### Calculated substitution energy, change in volume per atom and distance to the site's neighbours for niobium-doped crystals

This section looks at 8 niobium-doped crystals. For each of them, the substitution energy, change in volume per atom and distance to the site's neighbours were calculated with SevenNet-l3i5, using SevenNet.

| crystal | crystal structure | defect | substitution energy (eV) | change in volume (%) | mean distance to neighbours (Å) |
|---|---|---|---|---|---|
| Lu2Al8Co | P4/mmm | Nb-doped, cell of 33 atoms | 0.475 | −1.95 | 2.894 |
| ZrZnNi4 | F-43m | Nb-doped, cell of 24 atoms | 1.203 | −1.07 | 2.797 |
| ZrO2 | I4_1/amd | Nb-doped, cell of 30 atoms | 2.639 | −0.76 | 2.043 |
| TiAl3 | I4/mmm | Nb-doped, cell of 36 atoms | 0.028 | 0.14 | 2.845 |
| W2B | I4/mcm | Nb-doped, cell of 24 atoms | −0.622 | 0.56 | 2.803 |
| TiRu | CsCl type | Nb-doped, cell of 32 atoms | 1.286 | 0.70 | 2.691 |
| TiSi | Cmmm | Nb-doped, cell of 32 atoms | 0.554 | 0.98 | 2.811 |
| Cu2ZnSnSe4 | I-4 | Nb-doped, cell of 40 atoms | 0.648 | 2.11 | 2.485 |

The substitution energy and the distance to the site's neighbours tend to move in opposite directions, so a higher substitution energy usually comes with a smaller distance to the site's neighbours. Nb-doped Lu2Al8Co and Nb-doped W2B go against this tendency. Nb-doped Lu2Al8Co has the higher substitution energy of the two (0.475 eV against −0.622 eV), but its distance to the site's neighbours (2.894 Å) is larger than that of Nb-doped W2B (2.803 Å).